Mean nearest-neighbour distance and basal-plane thermal expansion coefficient at 300 K of crystals that contain germanium, computed values

Listed here are 17 crystals that contain germanium together with their mean nearest-neighbour distance and basal-plane thermal expansion coefficient at 300 K, which were computed with PET-OMAD-S using UPET. The mean atomic mass listed in the table is not a result of the calculations but follows directly from the chemical formula.

| crystal | structure | mean nearest-neighbour distance (Å) | basal-plane thermal expansion coefficient at 300 K (×10⁻⁶/K) | mean atomic mass (u) |
|---|---|---|---|---|
| CaGeBH | P3m1 | 1.72 | 21.3 | 31 |
| GeTe | R3m | 2.84 | 19.0 | 100 |
| BaAlGeH | P3m1 | 2.15 | 9.0 | 59 |
| BaGaGeH | P3m1 | 2.14 | 8.1 | 70 |
| MoSiGe | I4mm | 2.62 | 7.9 | 66 |
| Mg2SiGeO6 | R3 | 1.85 | 7.0 | 25 |
| GeO2 | rutile | 1.88 | 6.9 | 35 |
| MgGeN2 | R3m | 1.88 | 6.7 | 31 |
| Si7Ge | P3m1 | 2.36 | 6.2 | 34 |
| SiGe | P-3m1 | 2.39 | 4.9 | 50 |
| Si3Ge | P-3m1 | 2.37 | 4.4 | 39 |
| ZnGeN2 | R3m | 1.87 | 3.0 | 42 |
| SiGe | R-3m | 2.37 | 2.9 | 50 |
| Si3Ge | P-4m2 | 2.37 | 2.8 | 39 |
| Si2Ge | P3m1 | 2.37 | 2.8 | 43 |
| GeSiC2 | P-4m2 | 1.92 | 2.6 | 31 |
| SiGe3 | P-4m2 | 2.42 | 1.5 | 61 |

Of all the crystals in the table, CaGeBH shows the largest basal-plane thermal expansion coefficient at 300 K (21.3 ×10⁻⁶/K) and SiGe3 the smallest (1.5 ×10⁻⁶/K). Across these entries, the basal-plane thermal expansion coefficient at 300 K does not follow the mean nearest-neighbour distance in any recognizable way. Averaged over the 3 entries that contain hydrogen, the basal-plane thermal expansion coefficient at 300 K is 12.8 ×10⁻⁶/K, compared with 5.6 ×10⁻⁶/K for the rest.

It should be kept in mind that calculations like these leave open whether all of the crystals can be made, as some exist only on paper.